# Shear modulus, volume per atom and minimum optical phonon frequency in a set of crystals of space group R32 that contain oxygen

Here I report calculated shear modulus, volume per atom and minimum optical phonon frequency for 8 crystals of space group R32 that contain oxygen. All values come from MACE-MPA-0 calculations carried out in MACE.

| crystal | shear modulus (GPa) | volume per atom (Å³) | min. optical phonon at Γ (cm⁻¹) |
|---|---|---|---|
| CrCoO3 | 83.29 | 9.7 | 158.25 |
| ScGaO3 | 76.42 | 11.0 | 156.08 |
| Ta2CuAgO6 | 74.14 | 11.9 | 51.57 |
| ScFeO3 | 68.27 | 11.4 | 129.32 |
| LiCuOs2O6 | 66.37 | 10.3 | -198.35 |
| CdSnO3 | 47.27 | 13.4 | 74.99 |
| Ta2InCuO6 | 46.23 | 12.6 | 19.39 |
| Lu2YAlO6 | 35.36 | 13.6 | -169.00 |

In general, the volume per atom is smaller where the shear modulus is higher, although the trend is not strict. An exception: Ta2CuAgO6 has a higher shear modulus than LiCuOs2O6 (74.14 GPa against 66.37 GPa), yet its volume per atom of 11.9 Å³ is larger than the 10.3 Å³ of LiCuOs2O6. In terms of shear modulus, CrCoO3 (83.29 GPa) and Lu2YAlO6 (35.36 GPa) mark the two ends of the set. Where a phonon frequency in this table is negative, it represents an imaginary mode. I take this as evidence that the structure is not stable in this form.